Point defects in crystals that contain scandium: maximum shift of a host atom, defect formation energy and outward shift of the neighbours

For 7 point defects in crystals that contain scandium, we calculated the maximum shift of a host atom, defect formation energy and outward shift of the neighbours with SevenNet-0 as implemented in SevenNet.

```
crystal     crystal structure                                      defect  max. shift of a host atom (Å)  defect formation energy (eV)  mean outward shift of neighbours (Å)
ScBC                 P6_3/mmc                 B vacancy, cell of 23 atoms                          0.094                           1.2                                   0.1
ScGaIn2N4                P3m1                Sc vacancy, cell of 31 atoms                          0.324                           9.1                                   0.2
LuScB2O6                  R-3                 O vacancy, cell of 39 atoms                          0.180                           6.8                                  -0.2
SrScIr4                 F-43m         Ir-on-Sc antisite, cell of 24 atoms                          0.201                           3.5                                   0.0
ScN                 rock salt                 N vacancy, cell of 31 atoms                          0.131                           3.5                                   0.1
LuScSi2O7                  C2   O vacancy (site 3 of 4), cell of 32 atoms                          0.370                           5.7                                  -0.4
ScAl2Ga3N6                 Cm  Ga vacancy (site 3 of 3), cell of 35 atoms                          0.290                           7.2                                   0.2
```

Crystals with a higher defect formation energy tend to have a larger maximum shift of a host atom as well. A departure from this pattern appears for the Ga vacancy in ScAl2Ga3N6 and the O vacancy in LuScSi2O7. The defect formation energy is higher for the Ga vacancy in ScAl2Ga3N6 (7.2 eV) than for the O vacancy in LuScSi2O7 (5.7 eV), yet the maximum shift of a host atom is smaller for the Ga vacancy in ScAl2Ga3N6 (0.290 Å) than for the O vacancy in LuScSi2O7 (0.370 Å). Across the table, the maximum shift of a host atom spans from 0.094 Å for the B vacancy in ScBC up to 0.370 Å for the O vacancy in LuScSi2O7.